# Silicon-doped crystals: substitution energy, distance to the site's neighbours and change in volume per atom

For 10 silicon-doped crystals, the substitution energy, distance to the site's neighbours and change in volume per atom were calculated with PET-MAD-S 1.6, using UPET 0.3.1. The results are given in the following table.

| crystal | crystal structure | defect | substitution energy (eV) | mean distance to neighbours (Å) | change in volume (%) |
|---|---|---|---|---|---|
| GaAlN2 | Pmn2_1 | Si-doped, cell of 32 atoms | -1.581 | 1.779 | -1.416 |
| HfWO4 | Cmmm | Si-doped, cell of 24 atoms | -3.005 | 1.807 | -5.119 |
| AlGa3O6 | R3 | Si-doped, cell of 40 atoms | 1.575 | 1.823 | -0.488 |
| Cu3SbS4 | I-42m | Si-doped, cell of 32 atoms | -1.821 | 2.168 | -2.710 |
| AlAs | wurtzite | Si-doped, cell of 48 atoms | 2.165 | 2.404 | 0.175 |
| AlIn5Sb4As2 | P3m1 | Si-doped, cell of 48 atoms | 0.935 | 2.571 | -1.064 |
| In6SbAs5 | Pm | Si-doped, cell of 24 atoms | 1.487 | 2.571 | -0.464 |
| Sb | R-3m | Si-doped, cell of 32 atoms | 0.803 | 2.689 | -1.312 |
| MgAl3 | Cmmm | Si-doped, cell of 32 atoms | 0.436 | 2.885 | -0.481 |
| Mg2AlIn | P2/m | Si-doped, cell of 32 atoms | 0.439 | 3.074 | -0.497 |

Crystals with a higher substitution energy generally also had a larger change in volume per atom. An exception to this tendency was Si-doped AlIn5Sb4As2: its substitution energy was higher than that of Si-doped MgAl3 (0.935 eV against 0.436 eV), yet its change in volume per atom was smaller (-1.064 % against -0.481 %).

The substitution energy ranged from -3.005 eV for Si-doped HfWO4 to 2.165 eV for Si-doped AlAs. Averaged over the 3 crystals that contain arsenic, the substitution energy was 1.529 eV, compared with -0.451 eV for the remaining crystals.

Only neutral defects were considered, and the pure elements served as the reservoir for exchanged atoms.